Crystals of three elements: density, formation energy and mean nearest-neighbour distance

Below are density, formation energy and mean nearest-neighbour distance of 7 crystals of three elements. None of the values is measured. They were computed in SevenNet with SevenNet-0. The mean atomic mass column needs no calculation. The formula alone fixes it.

```json
[
  {"crystal": "W3Si5Ge", "structure": "Imm2", "density (g/cm³)": 10.1, "formation energy (eV/atom)": -0.34, "mean atomic mass (u)": 85.0, "mean nearest-neighbour distance (Å)": 2.6209},
  {"crystal": "Ba4SrO5", "structure": "I4/mmm", "density (g/cm³)": 5.6, "formation energy (eV/atom)": -2.58, "mean atomic mass (u)": 71.7, "mean nearest-neighbour distance (Å)": 2.6764},
  {"crystal": "SiGeO4", "structure": "Pmmm", "density (g/cm³)": 5.1, "formation energy (eV/atom)": -2.10, "mean atomic mass (u)": 27.5, "mean nearest-neighbour distance (Å)": 1.8304},
  {"crystal": "Ga2InP3", "structure": "P3m1", "density (g/cm³)": 4.2, "formation energy (eV/atom)": -0.33, "mean atomic mass (u)": 57.9, "mean nearest-neighbour distance (Å)": 2.4091},
  {"crystal": "Li2NbSe2", "structure": "Fmm2", "density (g/cm³)": 4.1, "formation energy (eV/atom)": -0.72, "mean atomic mass (u)": 52.9, "mean nearest-neighbour distance (Å)": 2.5434},
  {"crystal": "AlGaS3", "structure": "C2/m", "density (g/cm³)": 3.3, "formation energy (eV/atom)": -0.84, "mean atomic mass (u)": 38.6, "mean nearest-neighbour distance (Å)": 2.3205},
  {"crystal": "Na4LiF5", "structure": "R-3m", "density (g/cm³)": 2.7, "formation energy (eV/atom)": -2.73, "mean atomic mass (u)": 19.4, "mean nearest-neighbour distance (Å)": 2.2761}
]
```

The trend is positive. A higher density usually comes with a higher mean atomic mass. SiGeO4 and Li2NbSe2 form an exception. SiGeO4 has a higher density (5.1 g/cm³ against 4.1 g/cm³). Its mean atomic mass is lower all the same (27.5 u against 52.9 u). The atoms of Li2NbSe2 are heavier on average. Still, Li2NbSe2 is the less dense of the two. Its atoms take up more room: 21.3 Å³ per atom against 8.9 Å³ for SiGeO4. Density is mean atomic mass over volume per atom. The larger volume therefore explains the result. The density spans from 2.7 g/cm³ for Na4LiF5 to 10.1 g/cm³ for W3Si5Ge.